### Crystals that contain silicon, with calculated mean nearest-neighbour distance and density

The table below gives mean nearest-neighbour distance and density for 9 crystals that contain silicon, calculated with r2SCAN+rVV10 using the unnamed code. Keep in mind that the mean atomic mass is fixed by the formula alone and is not a calculated result.

\begin{tabular}{lrrr}
\hline
crystal & mean nearest-neighbour distance (Å) & mean atomic mass (u) & density (g/cm³) \\
\hline
Pt2MoSi3 (Pmc2\_1) & 2.4310 & 95.06 & 10.81 \\
SiPbO3 (Cmcm) & 1.9430 & 56.66 & 8.53 \\
CeCo2Si2 (I4/mmm) & 2.4212 & 62.83 & 7.05 \\
CoSi (P2\_13) & 2.2907 & 43.51 & 6.90 \\
In2CdSiO4 (P-3m1) & 1.9917 & 54.27 & 6.27 \\
ZrHfSi2O8 (I-4m2) & 1.7047 & 37.82 & 5.82 \\
SiSnSb2 (R3m) & 2.6475 & 97.58 & 4.59 \\
Si2GeC (Pmm2) & 2.0850 & 35.20 & 3.79 \\
SiGe2C (P-6m2) & 2.1097 & 46.34 & 3.47 \\
\hline
\end{tabular}

SiSnSb2 has the largest mean nearest-neighbour distance in the table, at 2.6475 Å. The smallest mean nearest-neighbour distance belongs to ZrHfSi2O8, at 1.7047 Å. Across the table, a larger mean nearest-neighbour distance tends to go with a higher mean atomic mass. CoSi and SiPbO3 go against this tendency. CoSi has the larger mean nearest-neighbour distance of the two (2.2907 Å against 1.9430 Å), yet its mean atomic mass (43.51 u) is lower than that of SiPbO3 (56.66 u). Pt2MoSi3 (2.4310 Å) and CeCo2Si2 (2.4212 Å) are close in mean nearest-neighbour distance, but their mean atomic masses differ clearly, at 95.06 u and 62.83 u.